Calculated density of states near the Fermi level and volume per atom of crystals of space group P3m1

Table below has 11 crystals of space group P3m1. Columns: density of states near the Fermi level and volume per atom. All values calculated with LDA in the unnamed code.

| crystal | DOS within 0.2 eV of the Fermi level (states/eV per atom) | volume per atom (Å³) |
|---|---|---|
| GaSbP2 | 0.363 | 23.2 |
| LiGaSeS | 0.203 | 19.9 |
| Ti2Se3S | 0.308 | 19.2 |
| ReMoSe2S2 | 0.446 | 17.8 |
| CoPt2W2Si4 | 0.494 | 15.3 |
| Nb3Co2NiSi3 | 0.522 | 14.4 |
| Ta3Co2NiSi3 | 0.418 | 14.4 |
| Ti2Cu3Mo | 0.953 | 13.3 |
| V3Co2NiSi3 | 0.522 | 12.8 |
| Ti3Nb3C4 | 0.617 | 12.2 |
| Co5Pd2Pt | 0.942 | 11.9 |

Most crystals here follow one pattern. The larger the volume per atom, the lower the density of states near the Fermi level. A few break it. Compare Ti2Cu3Mo and Ti3Nb3C4. Ti2Cu3Mo has the larger volume per atom, 13.3 Å³ against 12.2 Å³. But its density of states near the Fermi level is higher, 0.953 states/eV per atom against 0.617 states/eV per atom. Average density of states near the Fermi level: 0.319 states/eV per atom over the 3 crystals that contain selenium, 0.604 states/eV per atom over all others.